Calculated minimum direct gaps across crystals that contain silicon

We calculated the minimum direct gaps of 10 crystals that contain silicon. The method was SCAN, and the program was VASP. The results fill the table below. The structures themselves were not relaxed here. That was done before, with PBEsol. The mean atomic mass is not a calculated result. It follows directly from each formula.

| crystal | structure | mean atomic mass (u) | minimum direct gap (eV) |
|---|---|---|---|
| SiSnC2 | P-4m2 | 42.70 | 2.3 |
| Si5GeN8 | Pm | 23.22 | 4.8 |
| Zr2Si3C5 | R3m | 32.68 | 1.4 |
| ZrPtSi | half-Heusler | 104.80 | 2.2 |
| Si2GeN4 | Pm | 26.40 | 4.2 |
| SiGeO4 | P2_1/c | 27.45 | 3.7 |
| Zr3Si3N8 | R-3m | 33.57 | 2.0 |
| Si6Ge7Sn | R3 | 56.83 | 1.6 |
| Zr2SiGeO8 | Pm | 34.26 | 2.9 |
| Si5SnC6 | P3m1 | 27.60 | 2.7 |

There is a clear trend. A larger minimum direct gap tends to come with a lower mean atomic mass. A few crystals may break it. The tendency does not hold for SiSnC2 and Zr2Si3C5. With 2.3 eV against 1.4 eV, SiSnC2 has the larger minimum direct gap, but with 42.70 u against 32.68 u, its mean atomic mass is higher. At the top for minimum direct gap stands Si5GeN8, with 4.8 eV. At the bottom stands Zr2Si3C5, with 1.4 eV. On average, the minimum direct gap is 3.4 eV for the 5 crystals that contain germanium, and 2.1 eV for the others.